**Films that contain titanium: density of states near the Fermi level, work function, mean nearest-neighbour distance and surface energy**

Below are the density of states near the Fermi level, work function, mean nearest-neighbour distance and surface energy of 9 films that contain titanium, as calculated using LDA in SIESTA.

| crystal | crystal structure | film | DOS within 0.2 eV of the Fermi level (states/eV per atom) | work function (eV) | mean nearest-neighbour distance (Å) | surface energy (J/m²) |
|---|---|---|---|---|---|---|
| Ti2N(001) | I4_1/amd | 6.6 Å | 0.684 | 3.402 | 2.024 | 2.411 |
| TiMo(100) | Cmmm | 11.1 Å | 1.251 | 3.292 | 2.571 | 3.030 |
| TiN(001) | rock salt | 10.5 Å | 0.403 | 3.036 | 2.049 | 1.819 |
| Ti2NbN3(001) | I4/mmm | 19.2 Å | 0.422 | 3.356 | 2.075 | 1.924 |
| TiO(10-10) | P-62m | 7.1 Å | 0.716 | 3.197 | 1.994 | 2.582 |
| Ti2C(11-20) | R-3m | 6.2 Å | 1.105 | 2.827 | 2.027 | 3.486 |
| TiGaSb(100) | Fdd2 | 6.6 Å | 0.900 | 4.174 | 2.650 | 1.525 |
| TiNbMo2(010) | Imm2 | 4.4 Å | 1.263 | 4.164 | 2.553 | 2.868 |
| TiAl2(010) | Cmmm | 18.1 Å | 0.448 | 4.207 | 2.685 | 1.923 |

On the whole, crystals with a higher density of states near the Fermi level also have a higher surface energy. Compare TiGaSb(100) with Ti2NbN3(001): density of states near the Fermi level 0.900 states/eV per atom against 0.422 states/eV per atom, surface energy 1.525 J/m² against 1.924 J/m². Here the higher density of states near the Fermi level comes with a lower surface energy, contrary to the tendency.